**Crystals of space group R-3m: density, volume per atom and density of states near the Fermi level**

The density, volume per atom and density of states near the Fermi level listed here for 11 crystals of space group R-3m are calculated values. We obtained them with rVV10 in the unnamed code.

| crystal | density (g/cm³) | volume per atom (Å³) | DOS within 0.2 eV of the Fermi level (states/eV per atom) |
|---|---|---|---|
| Sb2P2S3 | 4.29 | 22.2 | 0.258 |
| Sn2C3 | 6.07 | 15.0 | 0.248 |
| Ge2C3 | 5.19 | 11.6 | 0.160 |
| Ga2GeTe4 | 6.00 | 28.6 | 0.430 |
| PbS2 | 6.16 | 24.4 | 0.497 |
| Si2C3 | 2.99 | 10.2 | 0.205 |
| In3Ge2 | 6.46 | 25.2 | 0.489 |
| Zr2AlRh4Sb | 8.98 | 17.2 | 0.457 |
| MnS2 | 3.31 | 19.9 | 0.263 |
| AlAuCl4 | 4.55 | 22.2 | 1.109 |
| AlAuBr4 | 5.69 | 26.5 | 1.011 |

- Of the crystals listed, Ga2GeTe4 has the largest volume per atom (28.6 Å³) and Si2C3 the smallest (10.2 Å³).
- Across the table, a larger volume per atom tends to go with a higher density of states near the Fermi level.
- Ga2GeTe4 and AlAuCl4 go against this tendency. Ga2GeTe4 has the larger volume per atom of the two (28.6 Å³ against 22.2 Å³), yet its density of states near the Fermi level (0.430 states/eV per atom) is lower than that of AlAuCl4 (1.109 states/eV per atom).
- Down one group of the periodic table, with everything else unchanged, the volume per atom rises step by step: Si2C3 10.2 Å³, Ge2C3 11.6 Å³, Sn2C3 15.0 Å³.
- Of the crystals in the table, 3 contain carbon. Their volume per atom averages 12.3 Å³, while the other crystals average 23.3 Å³.